For 10 crystals that contain carbon we compute the density, volume per atom and formation energy with PBE, using the unnamed code, and collect the results in the table below. Unlike the other columns, the mean atomic mass requires no calculation, since the formula determines it.

```
crystal     structure  density (g/cm³)  volume per atom (Å³)  mean atomic mass (u)  formation energy (eV/atom)
GeSn5C4           I-4              6.4                18.599                 71.42                        0.73
ZrTa2CN2           Pm             11.0                12.419                 82.19                       −0.91
ZrSi4C5           R3m              3.8                11.614                 26.36                       −0.12
ZrSiSnC          P3m1              5.4                19.349                 62.51                        0.54
Si3GeSn2C4       P3m1              5.0                14.801                 44.23                        0.48
SiGe2Sn3C6         Cm              5.9                14.006                 50.13                        0.56
Si2SnC         Pmn2_1              4.3                18.183                 46.72                        0.34
TiNbInC         P-6m2              7.2                15.487                 66.90                       −0.62
Zr2CN          P4/mmm              6.9                12.582                 52.12                       −1.38
Ti2CN          P4/mmm              5.1                 9.849                 30.44                       −1.34
```

Among these crystals, ZrSiSnC has the largest volume per atom, 19.349 Å³, and Ti2CN the smallest, 9.849 Å³. On the whole, the volume per atom grows with the formation energy, although the trend admits exceptions. Compare SiGe2Sn3C6 with Si2SnC. The formation energy of SiGe2Sn3C6 is higher (0.56 eV/atom against 0.34 eV/atom), while its volume per atom is smaller (14.006 Å³ against 18.183 Å³). Likewise, ZrSi4C5 reaches a higher formation energy than Zr2CN (−0.12 eV/atom versus −1.38 eV/atom) and still has a smaller volume per atom, with 11.614 Å³ against 12.582 Å³. If we separate the 5 crystals that contain tin from the rest, their mean volume per atom is 16.988 Å³, against 12.390 Å³ for the remainder.